Crystals of space group R3m and their calculated mean nearest-neighbour distance and effective electron mass

For 13 crystals of space group R3m, the mean nearest-neighbour distance and effective electron mass were obtained from PBEsol calculations in VASP and are collected in the following table.

| crystal | mean nearest-neighbour distance (Å) | electron mass (mₑ) |
|---|---|---|
| Si4Ge | 2.360 | 0.3 |
| LuScO3 | 2.070 | 0.9 |
| Al2Ga3As5 | 2.454 | 0.1 |
| Al2CS | 2.034 | 0.3 |
| RbClO3 | 1.807 | 1.2 |
| Zn3AlInO6 | 1.953 | 0.2 |
| CdPb3Se2S2 | 2.907 | 0.1 |
| AgSbS2 | 2.529 | 0.2 |
| Mg6CdTe4Se3 | 2.667 | 0.2 |
| YAl2InN4 | 2.184 | 0.5 |
| BaSr2Nb2O8 | 1.990 | 0.4 |
| Si7Ge3 | 2.369 | 0.3 |
| SnSiO4 | 1.711 | 0.6 |

Crystals with a larger effective electron mass tend to have a smaller mean nearest-neighbour distance. This tendency does not hold for YAl2InN4 and Zn3AlInO6. Although YAl2InN4 has the larger effective electron mass of the two (0.5 mₑ against 0.2 mₑ), its mean nearest-neighbour distance, 2.184 Å, is larger than that of Zn3AlInO6, 1.953 Å. The largest mean nearest-neighbour distance in the table is found for CdPb3Se2S2 (2.907 Å), and the smallest for SnSiO4 (1.711 Å).